## Table of defect formation energy and density of states near the Fermi level for hydrogen interstitials in crystals that contain palladium

For 8 hydrogen interstitials in crystals that contain palladium, I calculated the defect formation energy and density of states near the Fermi level with r2SCAN in VASP. The results are in the table below.

| crystal | crystal structure | defect | defect formation energy (eV) | DOS within 0.4 eV of the Fermi level (states/eV per atom) |
|---|---|---|---|---|
| Pd | P6_3/mmc | H interstitial, cell of 37 atoms | -0.1 | 1.695 |
| AuPd | R-3m | H interstitial, cell of 33 atoms | -0.2 | 0.532 |
| CuPd2Sn | Pmmm | H interstitial, cell of 33 atoms | 0.1 | 0.429 |
| Mg4Pd3 | R-3 | H interstitial, cell of 29 atoms | 0.0 | 0.343 |
| TlPd3 | I4/mmm | H interstitial, cell of 33 atoms | -0.3 | 0.336 |
| BaPd2As2 | P4/mmm | H interstitial, cell of 31 atoms | 0.1 | 0.307 |
| Th3HfPd12 | P-3m1 | H interstitial, cell of 33 atoms | 0.7 | 0.229 |
| ThPd3 | P6_3/mmc | H interstitial, cell of 33 atoms | 0.3 | 0.210 |

At 1.695 states/eV per atom, the density of states near the Fermi level of the H interstitial in Pd is the highest in the table. That of the H interstitial in ThPd3, at 0.210 states/eV per atom, is the lowest. The density of states near the Fermi level and the defect formation energy tend to move in opposite directions: crystals with a higher density of states near the Fermi level mostly show a lower defect formation energy. An exception can be seen in the H interstitial in Pd, whose density of states near the Fermi level (1.695 states/eV per atom) is higher than that of the H interstitial in TlPd3 (0.336 states/eV per atom), while its defect formation energy (-0.1 eV) is higher than that of the H interstitial in TlPd3 (-0.3 eV).

All defects considered here are neutral. Their energies are given for atoms exchanged with the pure elements.